Computed median optical transition energy, minimum optical phonon frequency and formation energy of crystals of space group R3m

This table holds calculated values, not measured ones: the median optical transition energy, minimum optical phonon frequency and formation energy of 8 crystals of space group R3m, obtained with PBEsol in VASP.

| crystal | median optical transition energy (eV) | min. optical phonon at Γ (cm⁻¹) | formation energy (eV/atom) |
|---|---|---|---|
| KNbO3 | 5.4 | 179.34 | -2.646 |
| CuSiPS | 4.2 | 86.62 | -0.371 |
| Mg2Zn3TeS4 | 5.6 | 22.82 | -0.858 |
| CuSiAsS | 3.8 | 71.17 | -0.298 |
| CuSiBiS | 2.9 | 44.97 | -0.050 |
| CuSiSbS | 3.3 | 56.19 | -0.159 |
| InGaZnO4 | 8.0 | 86.46 | -1.735 |
| Zn3Be2TeS4 | 6.0 | 49.35 | -0.729 |

As a tendency, the median optical transition energy falls as the formation energy rises in this table. Zn3Be2TeS4 and KNbO3 go against this: with -0.729 eV/atom against -2.646 eV/atom, Zn3Be2TeS4 has the higher formation energy, while its median optical transition energy (6.0 eV) is higher than that of KNbO3 (5.4 eV). The series CuSiPS 4.2 eV, CuSiAsS 3.8 eV, CuSiSbS 3.3 eV, CuSiBiS 2.9 eV differs in a single element, taken from successive rows of one group, and the median optical transition energy shrinks from each member to the next.